Using SIESTA with AM05, the ionisation energy, electron affinity and band gap were calculated for 8 films that contain aluminium, and the results are gathered in the table. All calculations start from structures that had already been relaxed with PBEsol.

```
crystal             crystal structure    film  ionisation energy (eV)  electron affinity (eV)  band gap (eV)
AlAs(11-20)                  wurtzite  10.0 Å                   5.285                     3.7          1.568
Ga3AlN4(11-20)                   P3m1   4.7 Å                   5.409                     3.9          1.541
LiAlH4(110)                     P-43m  14.2 Å                   6.576                     3.2          3.377
AlGa2In2As5(11-20)                R3m   6.2 Å                   4.936                     4.6          0.369
AlGaIn3P5(010)                     Cm   8.1 Å                   5.232                     3.9          1.291
AlGaB2N4(11-20)                  P3m1   5.7 Å                   5.043                     2.9          2.174
AlInP2(11-20)                     R3m   8.0 Å                   5.324                     3.9          1.402
Al2O3(11-20)                      R3m   4.5 Å                   6.403                     3.5          2.867
```

Looking down the table, the crystals with a larger band gap mostly show a higher ionisation energy as well. Still, there are departures from the trend, such as AlGaB2N4(11-20) and AlInP2(11-20). Here AlGaB2N4(11-20) has the larger band gap, at 2.174 eV against 1.402 eV, while its ionisation energy is lower, at 5.043 eV against 5.324 eV.